We report the maximum shift of a host atom and defect formation energy of 8 point defects in crystals that contain lutetium. All values were obtained from PBEsol calculations performed with VASP.

| crystal | crystal structure | defect | max. shift of a host atom (Å) | defect formation energy (eV) |
|---|---|---|---|---|
| LaLuSc2Se6 | P3m1 | La-on-Sc antisite (site 1 of 2), cell of 30 atoms | 0.23 | -0.9 |
| LuYTa2O8 | C2 | H interstitial, cell of 25 atoms | 0.32 | 1.9 |
| LuPd3 | Cu3Au type | Lu vacancy, cell of 31 atoms | 0.05 | 2.3 |
| CsLuS2 | P6_3/mmc | Cs vacancy, cell of 31 atoms | 0.04 | 2.9 |
| Lu2YF9 | P-3m1 | H interstitial, cell of 37 atoms | 1.08 | 3.8 |
| LuScSi2O7 | C2 | O vacancy (site 4 of 4), cell of 32 atoms | 0.21 | 5.9 |
| LuH2 | fluorite | Lu interstitial, cell of 25 atoms | 0.23 | 6.5 |
| LuNbO4 | P2/c | Lu vacancy, cell of 23 atoms | 0.35 | 14.3 |

The present results reveal no clear association between defect formation energy and maximum shift of a host atom. The 3 crystals that contain oxygen have a mean defect formation energy of 7.4 eV, compared with 2.9 eV for the remaining entries. Of all entries, the Lu vacancy in LuNbO4 shows the highest defect formation energy, 14.3 eV, whereas the defect formation energy of the La-on-Sc antisite in LaLuSc2Se6, -0.9 eV, is the lowest.